Minimum optical phonon frequency, bulk modulus and shear modulus across crystals of space group Cm

This screening covered 10 crystals of space group Cm. Their minimum optical phonon frequency, bulk modulus and shear modulus were computed with PET-OMat-S in UPET and are collected in the table.

| crystal | min. optical phonon at Γ (cm⁻¹) | bulk modulus (GPa) | shear modulus (GPa) |
|---|---|---|---|
| Ta2WMo2 | 119.7 | 233.85 | 80 |
| Ti4Nb4C5 | 177.2 | 192.28 | 97 |
| Si2SnC5 | 178.0 | 176.72 | 98 |
| Si6GeSnC4 | 73.4 | 133.05 | 83 |
| Al5Ni2Cu3 | 106.2 | 124.72 | 68 |
| AlGa4InP6 | 56.1 | 72.38 | 44 |
| Mg3Cd3SeS5 | 42.1 | 51.90 | 18 |
| AlGa6Sb7 | 49.4 | 46.32 | 30 |
| Hf2Pt2SeS7 | 52.6 | 42.18 | 23 |
| BaMg2Al2 | 62.8 | 32.16 | 16 |

The minimum optical phonon frequency ranges from 42.1 cm⁻¹ for Mg3Cd3SeS5 to 178.0 cm⁻¹ for Si2SnC5. In this set, a higher shear modulus generally comes with a higher minimum optical phonon frequency, although the relation is not strict. The trend has exceptions. AlGa6Sb7 has a higher shear modulus than BaMg2Al2 (30 GPa against 16 GPa), yet its minimum optical phonon frequency, 49.4 cm⁻¹, is lower than that of BaMg2Al2, 62.8 cm⁻¹. Averaged over the 3 crystals that contain carbon, the minimum optical phonon frequency is 142.9 cm⁻¹. For the remaining crystals the mean is 69.8 cm⁻¹.